Work function and mean nearest-neighbour distance for a set of films that contain aluminium

We calculated the work function and mean nearest-neighbour distance of 16 films that contain aluminium with PBE. The calculations used VASP. The table gives the results.

| crystal | crystal structure | film | work function (eV) | mean nearest-neighbour distance (Å) |
|---|---|---|---|---|
| MgAl(11-20) | – | 9 Å, Mg at the surface | 3.546 | 2.8828 |
| TiAlC2(10-10) | R-3m | 4.4 Å | 3.746 | 1.8715 |
| TaAl(11-20) | WC type | 5.9 Å | 3.837 | 2.7503 |
| AlNi4Si3(001) | – | 11 Å, Al at the surface | 3.957 | 2.2838 |
| Al2Cu(100) | I4/mcm | 9.1 Å | 4.108 | 2.4929 |
| Zn2Al5(100) | C2/m | 14.1 Å | 4.115 | 2.7594 |
| Mg2ZnAl3(11-20) | – | 9 Å, Zn at the surface | 4.218 | 2.7923 |
| AlCu(10-10) | R-3m | 6.4 Å | 4.308 | 2.5082 |
| AlNi3CuSn(001) | – | 13 Å, Al at the surface | 4.342 | 2.4852 |
| Al2Ni5Ru3(110) | – | 9 Å, Al at the surface | 4.398 | 2.5480 |
| TiAlCo2(110) | P4/mmm | 6.2 Å | 4.545 | 2.4603 |
| Ti2Al3Co5(110) | – | 10 Å, Ti at the surface | 4.629 | 2.4500 |
| AlNiAg(110) | I4mm | 8.5 Å | 4.656 | 2.4856 |
| AlPd(110) | CsCl type | 8.7 Å | 4.756 | 2.6030 |
| AlCu5(100) | C2/m | 6.3 Å | 4.767 | 2.5638 |
| AlGa2N3(10-10) | P-3m1 | 7.7 Å | 5.346 | 1.9512 |

The mean nearest-neighbour distance ranges from 1.8715 Å for TiAlC2(10-10) to 2.8828 Å for MgAl(11-20). No clear trend connects the work function with the mean nearest-neighbour distance in this set.